We ran LDA calculations in GPAW 26.7.0 on 6 crystals that contain platinum, and the table shows the resulting Poisson's ratio and band gap.

```
crystal                Poisson's ratio  band gap (eV)
HfPt (CsCl type)                 0.430          0.000
AlCuPt (Imm2)                    0.348          0.000
ScPt (CsCl type)                 0.373          0.000
Y3ScPt4Sb4 (P-43m)               0.297          0.617
YSc3Pt4Sb4 (P-43m)               0.298          0.663
ScPtSb (half-Heusler)            0.302          0.685
```

Crystals with a larger band gap mostly have a lower Poisson's ratio, although the trend is not strict. The tendency does not hold for ScPtSb and Y3ScPt4Sb4. Although the band gap of ScPtSb is larger (0.685 eV against 0.617 eV), its Poisson's ratio is higher than that of Y3ScPt4Sb4 (0.302 against 0.297). For the 3 crystals that contain antimony, the band gap averages 0.655 eV, whereas the other crystals come to 0.000 eV on average.

Measured band gaps are usually larger than those calculated with LDA.